The table lists band gaps for 8 crystals of space group P3m1 that contain sulfur, calculated with optB88-vdW in VASP. All crystals were first relaxed with rev-vdW-DF2, and the calculations were then performed on the relaxed structures. The mean atomic mass is not a result of the calculations, but follows directly from the chemical formula.

```
crystal,band gap (eV),mean atomic mass (u)
GeBi3SbS7,0.58,87
TaMoSe2S2,0.00,83
Pt2SeS3,0.50,94
W2SeS3,0.00,90
Zr2SeS3,0.53,60
Ge2SeS3,0.00,53
HfSnSeS3,0.49,79
Ti2TeSe2S,0.00,69
```

No clear connection between mean atomic mass and band gap can be seen among these crystals.